Using PET-OMat-S in UPET, the formation energy, volume per atom, density and transverse speed of sound were calculated for 16 crystals of space group P2, and these values make up the table below.

```
crystal        formation energy (eV/atom)  volume per atom (Å³)  density (g/cm³)  transverse speed of sound (km/s)
NiAuSn6Bi2                         −0.054                 26.03              8.8                             1.211
CdHgTeS                            −0.260                 28.30              6.9                             1.377
CrMoBi4                             0.428                 26.81             10.2                             1.470
ZnAgAuGeTe4                        −0.175                 31.21              6.3                             1.592
ZnCdW2Se8                          −0.167                 23.12              7.0                             1.646
Cd6TeSe3S2                         −0.486                 26.25              5.8                             1.823
MgZn2CdSe2S2                       −0.854                 24.07              4.2                             2.308
Ti2Al5Pt                           −0.404                 15.92              5.6                             2.601
Ti2Al5Ag                           −0.156                 16.56              4.2                             2.626
Mg3ZnBe2Cd2S8                      −1.020                 20.94              3.2                             2.886
Co3Ir4Ru                            0.053                 13.18             16.5                             3.053
HfMn3Fe3SiGe5                      −0.292                 13.74              8.4                             3.199
HfTiSi2Ge2                         −0.442                 16.17              7.3                             3.382
HfMn3Fe3Si6                        −0.497                 12.54              6.9                             3.995
ZrTiVSi6                           −0.464                 14.55              4.5                             4.614
TiNbVSi6                           −0.507                 13.94              4.8                             4.953
```

The volume per atom and the transverse speed of sound appear to be inversely linked, since a larger volume per atom generally comes with a lower transverse speed of sound in this set. ZnAgAuGeTe4 does not follow this trend, however: its volume per atom is larger than that of NiAuSn6Bi2 (31.21 Å³ against 26.03 Å³), yet its transverse speed of sound, 1.592 km/s, is higher than the 1.211 km/s of NiAuSn6Bi2.

Of all the crystals in the table, TiNbVSi6 has the highest transverse speed of sound at 4.953 km/s, while NiAuSn6Bi2 has the lowest transverse speed of sound at 1.211 km/s. If the table is split into the 5 crystals that contain silicon and the others, the mean transverse speed of sound is 4.029 km/s for the first group and 2.054 km/s for the second. HfMn3Fe3SiGe5 and TiNbVSi6 have nearly the same volume per atom (13.74 Å³ and 13.94 Å³), but their transverse speed of sound differs clearly, being 3.199 km/s for HfMn3Fe3SiGe5 and 4.953 km/s for TiNbVSi6.